Films with (110) faces: band gap and ionisation energy

The band gap and ionisation energy given here for 9 films with (110) faces are computed values. They come from PBE calculations carried out with GPAW. Before these calculations, all structures had been relaxed with PBEsol.

```
crystal       crystal structure    film  band gap (eV)  ionisation energy (eV)
ZrSiO4(110)            I4_1/amd   9.4 Å           4.30                    7.80
GaN(110)            zinc blende   7.9 Å           1.60                    5.76
GaAgSe2(110)              I-42d   6.3 Å           1.42                    5.71
CdS(110)            zinc blende  18.5 Å           1.41                    5.96
TiS2(110)                 I-42d   7.6 Å           1.14                    6.60
InAlN2(110)               I-42d   6.6 Å           1.02                    5.24
AlP(110)            zinc blende   9.7 Å           1.00                    5.61
PbTe(110)             rock salt  13.7 Å           0.81                    4.50
GaCuSe2(110)              I-42d  17.7 Å           0.76                    5.00
```

There is a tendency for ionisation energy and band gap to move in the same direction. Crystals with a higher ionisation energy mostly show a larger band gap. TiS2(110) and GaN(110) run against this trend. TiS2(110) has the higher ionisation energy (6.60 eV against 5.76 eV). Yet its band gap is smaller, at 1.14 eV against 1.60 eV. The ionisation energy of ZrSiO4(110) is the highest in this set, at 7.80 eV. At the other end, PbTe(110) has an ionisation energy of 4.50 eV.